Crystals that contain cadmium and their density, effective electron mass, longitudinal speed of sound and bulk modulus

The calculations used PBE in Quantum ESPRESSO 7.5 and cover 11 crystals that contain cadmium. For each, the table gives the density, effective electron mass, longitudinal speed of sound and bulk modulus.

| crystal | density (g/cm³) | electron mass (mₑ) | longitudinal speed of sound (km/s) | bulk modulus (GPa) |
|---|---|---|---|---|
| Mg2ZnCdS4 (I-42m) | 3.20 | 0.211 | 5.20 | 58 |
| Al6Cd4SO12 (I-43m) | 3.87 | 0.374 | 6.03 | 96 |
| CdS (wurtzite) | 4.59 | 0.121 | 4.07 | 53 |
| ZnAl4CdO8 (F-43m) | 4.73 | 0.316 | 7.74 | 179 |
| MgZn2CdO4 (P3m1) | 5.16 | 0.151 | 5.56 | 115 |
| MgZn4CdO6 (Cm) | 5.26 | 0.161 | 5.66 | 120 |
| CsCdF3 (cubic perovskite) | 5.33 | 0.411 | 3.99 | 53 |
| Cd6Te5Se (P31m) | 5.46 | 0.052 | 3.15 | 37 |
| CdAs2O6 (P-31m) | 5.63 | 0.237 | 5.99 | 127 |
| CdF2 (fluorite) | 6.04 | 0.380 | 4.64 | 94 |
| MgIn4CdO8 (F-43m) | 6.20 | 0.197 | 5.60 | 128 |

There is a tendency for the longitudinal speed of sound to be higher where the bulk modulus is higher. The tendency does not hold for MgIn4CdO8 and Al6Cd4SO12. Although MgIn4CdO8 has a higher bulk modulus, 128 GPa compared with 96 GPa, its longitudinal speed of sound of 5.60 km/s is lower than the 6.03 km/s of Al6Cd4SO12.

Averaged over the 6 crystals that contain oxygen, the longitudinal speed of sound is 6.10 km/s, against 4.21 km/s for the rest. Of all crystals listed, ZnAl4CdO8 has the highest longitudinal speed of sound (7.74 km/s), while Cd6Te5Se has the lowest longitudinal speed of sound (3.15 km/s).